This table gives the effective electron mass and band gap of 11 crystals of three elements, as obtained from PBE calculations carried out in FLEUR MaX-R8.1. All structures were taken from an earlier relaxation with PBEsol. The mean atomic mass in the table is not a result of the calculations. It follows directly from the chemical formula.

| crystal | mean atomic mass (u) | electron mass (mₑ) | band gap (eV) |
|---|---|---|---|
| TiNiSi (half-Heusler) | 44.9 | 0.90 | 0.80 |
| TiMnO3 (Imma) | 30.2 | 0.85 | 0.39 |
| MgRh2O4 (spinel) | 42.0 | 0.60 | 1.16 |
| Li3AgF4 (Im-3m) | 25.6 | 0.54 | 1.89 |
| Cs2PdBr6 (Fm-3m) | 94.6 | 0.53 | 0.67 |
| Ba4S3O (Pm-3m) | 82.7 | 0.45 | 1.53 |
| Ba4Se3O (Pm-3m) | 100.3 | 0.42 | 1.36 |
| Ca2SeS (P4/mmm) | 47.8 | 0.39 | 2.11 |
| NaCrSe2 (R-3m) | 58.2 | 0.39 | 0.86 |
| CsSrI3 (cubic perovskite) | 120.2 | 0.34 | 3.73 |
| AgBiS2 (R-3m) | 95.2 | 0.27 | 0.43 |

Looking down the table, one sees that the effective electron mass mostly runs opposite to the mean atomic mass: crystals with a higher mean atomic mass usually have a smaller effective electron mass. The trend does not hold for TiNiSi and Li3AgF4. Although TiNiSi has the higher mean atomic mass of the two (44.9 u against 25.6 u), its effective electron mass is larger than that of Li3AgF4 (0.90 mₑ against 0.54 mₑ). The effective electron mass ranges from 0.27 mₑ for AgBiS2 to 0.90 mₑ for TiNiSi. The band gaps from PBE are, as a rule, smaller than measured band gaps.